The table holds calculated density, longitudinal speed of sound and Debye temperature. It covers 8 crystals that contain silicon. The method is PBEsol, and the program is VASP 6.6.1. The mean atomic mass is derived from the formula, not from the calculations.

```
crystal            density (g/cm³)  mean atomic mass (u)  longitudinal speed of sound (km/s)  elastic Debye temperature (K)
Si7Ge (P3m1)                 2.749                  33.7                                 7.9                            562
Si4GeSnN8 (Pm)               4.245                  29.7                                 8.6                            649
Si3GeSn2 (Imm2)              4.401                  65.7                                 5.3                            350
Zr2SiGeO8 (I-4m2)            5.018                  34.3                                 8.2                            635
HfSi2C3 (Cmc2_1)             6.385                  45.1                                 7.1                            548
ZrHfSi2S2 (Imma)             6.589                  65.0                                 6.4                            490
AlRu4Si3 (Im-3m)             8.619                  64.4                                 7.1                            544
PdPtSi2 (Pmn2_1)            10.088                  89.4                                 5.3                            373
```

Crystals with a higher longitudinal speed of sound mostly have a higher Debye temperature as well. The Debye temperature ranges from 350 K for Si3GeSn2 to 649 K for Si4GeSnN8.